Let's start with the table. It has 9 crystals that contain sulfur, and the elastic constant C44 and minimum optical phonon frequency for each come from calculations with PBEsol in VASP.

```
crystal            C44 (GPa)  min. optical phonon at Γ (cm⁻¹)
MgTiS3 (R-3)           32.54                             95.0
SrHfS3 (P3m1)          40.61                             85.3
Cd4SeS3 (P3m1)         14.31                             32.1
Hg3Se2S (I-4m2)        21.97                             19.8
MgCdS2 (I-42d)         26.25                             63.2
InAsS4 (I-4)           16.58                             70.0
Cu2HgSiS4 (I-42m)      39.40                             44.2
Hg2TeS (R3m)           11.21                             19.3
MgZn3CdS5 (R3m)        20.72                             35.1
```

Among these crystals, SrHfS3 has the highest elastic constant C44, 40.61 GPa, while Hg2TeS has the lowest, 11.21 GPa. A crystal with a higher elastic constant C44 here usually also has a higher minimum optical phonon frequency, though it isn't a strict rule. If you compare Hg3Se2S with InAsS4, it goes against the trend. Hg3Se2S has the higher elastic constant C44 (21.97 GPa against 16.58 GPa), and still its minimum optical phonon frequency (19.8 cm⁻¹) is lower than that of InAsS4 (70.0 cm⁻¹).